The mean nearest-neighbour distance, density and minimum direct gap in the following table are calculated values. They were obtained with optB88-vdW in SIESTA for 13 crystals of four elements.

\begin{tabular}{lrrrr}
\hline
crystal & structure & mean nearest-neighbour distance (Å) & density (g/cm³) & minimum direct gap (eV) \\
\hline
K4Li2AsP & Amm2 & 2.895 & 1.96 & 1.0 \\
AlInAsP & Pmm2 & 2.491 & 4.07 & 0.9 \\
CsGeI2Cl & Pmm2 & 2.951 & 4.32 & 0.8 \\
La2ZnP2Te & P-6m2 & 2.648 & 4.38 & 1.5 \\
NaMn2InTe4 & I-42m & 2.775 & 4.57 & 1.4 \\
ZnCdH2F2 & Cmmm & 1.890 & 4.95 & 1.7 \\
ZrTiI2N2 & Pmm2 & 2.358 & 5.07 & 0.4 \\
Sr2ZrTiO6 & P4/mcc & 2.128 & 5.17 & 2.6 \\
Sr2NbAlO6 & P4/mmm & 2.099 & 5.29 & 1.0 \\
LuScCl2O2 & P4mm & 2.404 & 5.56 & 4.0 \\
BaTi2PbO6 & P4/mmm & 2.155 & 6.99 & 2.0 \\
ZrHgCO & P3m1 & 2.067 & 7.57 & 2.0 \\
SrHf2PbO6 & P4/mmm & 2.240 & 8.70 & 3.1 \\
\hline
\end{tabular}

- Crystals with a larger minimum direct gap tend to have a higher density as well.
- K4Li2AsP and ZrTiI2N2 go against this tendency. The minimum direct gap is 1.0 eV for K4Li2AsP and 0.4 eV for ZrTiI2N2, so it is larger for K4Li2AsP, but the density of K4Li2AsP is lower: 1.96 g/cm³ compared with 5.07 g/cm³.
- Comparing ZnCdH2F2 with Sr2NbAlO6 gives another case of this kind. Of the two, ZnCdH2F2 has the larger minimum direct gap (1.7 eV, compared with 1.0 eV), yet its density (4.95 g/cm³) is lower than that of Sr2NbAlO6 (5.29 g/cm³).
- The largest minimum direct gap in the table belongs to LuScCl2O2 and the smallest minimum direct gap to ZrTiI2N2.
- Among the crystals in the table, 6 contain oxygen. Their mean minimum direct gap is 2.5 eV, compared with 1.1 eV for all others.

Calculations of this kind do not tell us whether all of these crystals can be made. Some of them exist only on paper.